What follows is a table of band gap and formation energy for 11 crystals that contain cadmium, all of it calculated with PBE+D3(BJ) in GPAW.

| crystal | band gap (eV) | formation energy (eV/atom) |
|---|---|---|
| CdSiN2 (P-6m2) | 0.000 | 0.9789 |
| CdSnTe2 (P-6m2) | 0.000 | -0.0581 |
| CdCu2SnSe4 (C2) | 0.000 | -0.2191 |
| Zn5CdSe6 (Amm2) | 0.454 | -0.3251 |
| Zn2CdTe3 (P6_3mc) | 0.923 | -0.3495 |
| Zr2CdHgP3Cl3 (Cm) | 0.497 | -0.7332 |
| Cd3Pb5O8 (Imm2) | 1.336 | -0.9565 |
| CdSnO2 (Pmm2) | 0.326 | -1.0184 |
| Cd2Br3Cl (Fmm2) | 2.451 | -1.0412 |
| MgCdS2 (R-3m) | 1.432 | -1.1109 |
| ZnCd2Cl6 (P-3m1) | 3.617 | -1.1902 |

I see a general tendency for the formation energy to be lower when the band gap is larger. It is a tendency, not a law. Zn2CdTe3 and CdSnO2 break the pattern. With 0.923 eV, Zn2CdTe3 has the larger band gap (against 0.326 eV for CdSnO2), while its formation energy of -0.3495 eV/atom is higher than the -1.0184 eV/atom of CdSnO2.